Calculated effective hole mass, effective electron mass and band gap are given for 11 crystals that contain aluminium. The calculations were done with LDA in CP2K 2026.2. For the structures, an earlier relaxation with rev-vdW-DF2 was used. No calculation gives the mean atomic mass. It is read from the formula.

| crystal | structure | hole mass (mₑ) | mean atomic mass (u) | electron mass (mₑ) | band gap (eV) |
|---|---|---|---|---|---|
| AlBN2 | Pmm2 | 1.7 | 16.45 | 0.502 | 2.660 |
| AlBN2 | Pmma | 1.8 | 16.45 | 0.530 | 2.381 |
| AlGa2B3N6 | R3 | 1.2 | 23.57 | 0.496 | 2.116 |
| Al2GaBN4 | Pmm2 | 2.1 | 23.82 | 0.368 | 1.797 |
| Al2GaBN4 | P3m1 | 0.5 | 23.82 | 0.934 | 1.671 |
| Al3B5P8 | Pmm2 | 0.5 | 23.92 | 0.278 | 0.637 |
| YAlB2N4 | P3m1 | 1.2 | 24.19 | 0.456 | 0.458 |
| AlBP2 | Pmm2 | 0.5 | 24.93 | 0.453 | 0.386 |
| Cr3AlCl4O4 | Amm2 | 0.9 | 32.40 | 1.414 | 0.629 |
| AlGa2N3 | Cmcm | 0.4 | 34.74 | 0.212 | 1.772 |
| Al3B5As8 | Pmm2 | 0.4 | 45.90 | 0.256 | 0.566 |

If only the 7 crystals that contain nitrogen are taken, the mean effective hole mass is 1.3 mₑ. For the others, the mean is 0.6 mₑ. When the crystals are compared, a larger effective hole mass is usually matched by a lower mean atomic mass.

YAlB2N4 is an exception. Its effective hole mass is larger than that of Al2GaBN4 (P3m1) (1.2 mₑ against 0.5 mₑ). Yet its mean atomic mass, 24.19 u, is higher than that of Al2GaBN4 (P3m1), 23.82 u. Al2GaBN4 (Pmm2) and AlBN2 (Pmm2) also go against the tendency. Al2GaBN4 (Pmm2) has the larger effective hole mass (2.1 mₑ against 1.7 mₑ). Yet its mean atomic mass is higher than that of AlBN2 (Pmm2): 23.82 u against 16.45 u.